### Results for point defects in crystals that contain zinc: change in volume per atom and distance to the site's neighbours

The table below lists change in volume per atom and distance to the site's neighbours for 12 point defects in crystals that contain zinc, all calculated with PBEsol in VASP.

| crystal | crystal structure | defect | change in volume (%) | mean distance to neighbours (Å) |
|---|---|---|---|---|
| Mg4ZnO5 | R-3m | Cd-doped, cell of 40 atoms | 2.30 | 2.2377 |
| Mg2Zn3CdTe6 | P3m1 | 4.17% Sb | −0.16 | 2.6065 |
| Mg3ZnO4 | Cm | 12.5% F | 4.18 | 2.2106 |
| Zn3Al2S6 | R3 | 4.17% P | 0.16 | 2.3199 |
| MgZn2CdS4 | R3m | In-doped, cell of 32 atoms | 2.75 | 2.5673 |
| CaZn5 | P6/mmm | 6.67% Al | 0.69 | 2.6065 |
| CaZn2P2 | C2/m | 12.5% Si, +1.5% biaxial strain in the (11-20) plane | −0.18 | 2.4365 |
| ZnCdO2 | P3m1 | 16.7% Sn | 0.90 | 2.2968 |
| Cu2ZnSnS4 | I-4 | 6.25% Cl | 1.46 | 2.5775 |
| Zn2Sn3O8 | P6_3mc | Ga-doped, cell of 26 atoms | 1.41 | 1.9483 |
| Mg3ZnSe4 | R-3m | 6.25% Br | 1.22 | 2.8457 |
| MgZnO2 | P3m1 | 11.1% Al | 0.03 | 1.7993 |

Of all the crystals listed, Mg3ZnO4 with 12.5% F has the largest change in volume per atom (4.18 %) and CaZn2P2 with 12.5% Si the smallest (−0.18 %). We could not find any clear link between change in volume per atom and distance to the site's neighbours in these results.